### Tantalum vacancies compared by maximum shift of a host atom, outward shift of the neighbours and density of states near the Fermi level

Here are 12 tantalum vacancies with their maximum shift of a host atom, outward shift of the neighbours and density of states near the Fermi level. The values come from PBEsol calculations run in the unnamed plane-wave code.

| crystal | crystal structure | defect | max. shift of a host atom (Å) | mean outward shift of neighbours (Å) | DOS within 0.4 eV of the Fermi level (states/eV per atom) |
|---|---|---|---|---|---|
| TiTaAl2 | P4/mmm | Ta vacancy, cell of 31 atoms | 0.0 | -0.016 | 0.64 |
| TaMo | Cmmm | Ta vacancy, cell of 31 atoms | 0.1 | -0.070 | 0.75 |
| TaNbC2 | R-3m | Ta vacancy, cell of 27 atoms | 0.1 | 0.046 | 0.29 |
| TaNbAsP | Imm2 | Ta vacancy, cell of 35 atoms | 0.1 | -0.038 | 0.41 |
| TaSi2C3 | P3m1 | Ta vacancy (site 1 of 2), cell of 47 atoms | 0.2 | 0.069 | 0.18 |
| TaNbVC3 | C2/m | Ta vacancy, cell of 23 atoms | 0.1 | 0.016 | 0.36 |
| TaNb4N5 | P-6m2 | Ta vacancy, cell of 39 atoms | 0.2 | 0.078 | 0.23 |
| TaCo2 | R-3m | Ta vacancy, +1% biaxial strain in the (111) plane, cell of 23 atoms | 0.3 | -0.041 | 1.40 |
| Ta2V3Mn | R-3m | Ta vacancy, cell of 23 atoms | 0.1 | -0.007 | 0.91 |
| TaAlCu | Amm2 | Ta vacancy (next to 5 Al, 7 Cu and 4 Ta), cell of 35 atoms | 0.1 | 0.005 | 0.55 |
| TaMoN2 | P-6 | Ta vacancy (6-fold site), cell of 35 atoms | 0.1 | 0.052 | 0.36 |
| TaB | rock salt | Ta vacancy, cell of 31 atoms | 0.0 | -0.035 | 0.21 |

Crystals with a higher density of states near the Fermi level mostly have a smaller outward shift of the neighbours, though not in every case. The Ta vacancy in TaNbVC3 and the Ta vacancy in TaB go against it. The density of states near the Fermi level of the Ta vacancy in TaNbVC3 is higher than that of the Ta vacancy in TaB (0.36 states/eV per atom and 0.21 states/eV per atom), but the outward shift of the neighbours of the Ta vacancy in TaNbVC3 is larger: 0.016 Å compared with -0.035 Å. Of all the crystals listed, the Ta vacancy in TaNb4N5 has the largest outward shift of the neighbours and the Ta vacancy in TaMo the smallest outward shift of the neighbours: 0.078 Å and -0.070 Å, respectively. Split the table by whether the crystals contain carbon: the 3 that do average 0.044 Å in outward shift of the neighbours, the others -0.008 Å.